Work function and density of states near the Fermi level of films that contain ruthenium

Listed below are the work function and density of states near the Fermi level of 7 films that contain ruthenium, as calculated with PW91 in SIESTA. For the geometry, we used structures that had already been relaxed with PBE.

```
crystal         crystal structure   film  work function (eV)  DOS within 0.2 eV of the Fermi level (states/eV per atom)
RuMoN2(11-20)            P6_3/mmc  5.8 Å               4.276                                                       0.63
Ta2NbRu3(110)              P4/mmm  4.3 Å               4.095                                                       1.15
La2CoRuO6(010)             P2_1/c  8.6 Å               4.027                                                       0.57
RuSi(110)               CsCl type  4.2 Å               4.653                                                       0.75
NiRu(10-10)                  R-3m  6.1 Å               4.581                                                       1.84
CoRu(001)                    P2/m  6.4 Å               4.782                                                       1.58
NiRuSi4(101)               P4/mmm  6.4 Å               4.935                                                       0.44
```

There is no clear connection between the work function and the density of states near the Fermi level of these crystals. Looking at the density of states near the Fermi level column, the values range from 0.44 states/eV per atom for NiRuSi4(101) up to 1.84 states/eV per atom for NiRu(10-10).